### Table of band gaps for crystals that contain oxygen

I ran LAK calculations in VASP on 12 crystals that contain oxygen to get their band gaps. The table gives the results. I used structures relaxed with PBEsol as input for these calculations. Mean atomic masses follow from the formulas and are given here only for comparison.

<table>
<tr><th>crystal</th><th>structure</th><th>band gap (eV)</th><th>mean atomic mass (u)</th></tr>
<tr><td>BaSrZrHfO6</td><td>Pmmm</td><td>4.2</td><td>59.1</td></tr>
<tr><td>LuGaO3</td><td>R3</td><td>4.1</td><td>58.5</td></tr>
<tr><td>SiGeO4</td><td>Cmmm</td><td>4.1</td><td>27.5</td></tr>
<tr><td>ScBiO3</td><td>R3m</td><td>3.4</td><td>60.4</td></tr>
<tr><td>Ge2SnO6</td><td>C222</td><td>3.3</td><td>40.0</td></tr>
<tr><td>Ta2O5</td><td>I4/mmm</td><td>2.3</td><td>63.1</td></tr>
<tr><td>Cs6I4O</td><td>R-3c</td><td>2.3</td><td>120.1</td></tr>
<tr><td>Al3GaAg4O8</td><td>R-3m</td><td>2.0</td><td>44.4</td></tr>
<tr><td>W3MoO12</td><td>P4</td><td>1.1</td><td>52.5</td></tr>
<tr><td>SrEuVO4</td><td>I4mm</td><td>0.0</td><td>50.6</td></tr>
<tr><td>La2CoO4</td><td>I4/mmm</td><td>0.0</td><td>57.2</td></tr>
<tr><td>Cr3MoO8</td><td>P2/m</td><td>0.0</td><td>31.7</td></tr>
</table>

Knowing the mean atomic mass of a crystal in this table tells me little about its band gap.